For 14 crystals that contain rhenium, we calculated the maximum atomic spin moment and degree of spin polarisation near the Fermi level with r2SCAN+rVV10 in VASP 6.6.1, and the results are collected in the table below. The crystal structures used here had previously been relaxed with PBE+D3(BJ). Mean atomic masses were taken from the formulas and are not results of the calculations.

```
crystal    structure  mean atomic mass (u)  max. spin moment of an atom (μB)  degree of spin polarisation (%)
ReWSe3S         P3m1                106.50                               0.8                               70
ReMo2S6         P3m1                 63.39                               0.8                               68
Re2Te3Se        P3m1                139.03                               1.0                               66
TiReSe4        P-6m2                 91.66                               0.6                               66
ReWSe2S2       P-6m2                 98.69                               0.7                               62
ReMoSe2S2      P-6m2                 84.04                               0.7                               62
ReWSeS3         P3m1                 90.87                               0.7                               61
ReMoSe3S        P3m1                 91.86                               0.8                               56
Re2TeSe2S       P3m1                115.00                               0.8                               33
NbReS4         P-6m2                 67.89                               0.6                               21
ReTeS          P-6m2                115.29                               0.8                               19
VReSe2S2       P-6m2                 76.54                               0.9                                8
VReSe4         P-6m2                 92.17                               0.8                                5
ZrReS4         P-6m2                 67.61                               0.1                                2
```

Of all entries, ReWSe3S has the highest degree of spin polarisation near the Fermi level (70 %) and ZrReS4 the lowest (2 %). No clear relation between degree of spin polarisation near the Fermi level and mean atomic mass is apparent in this table.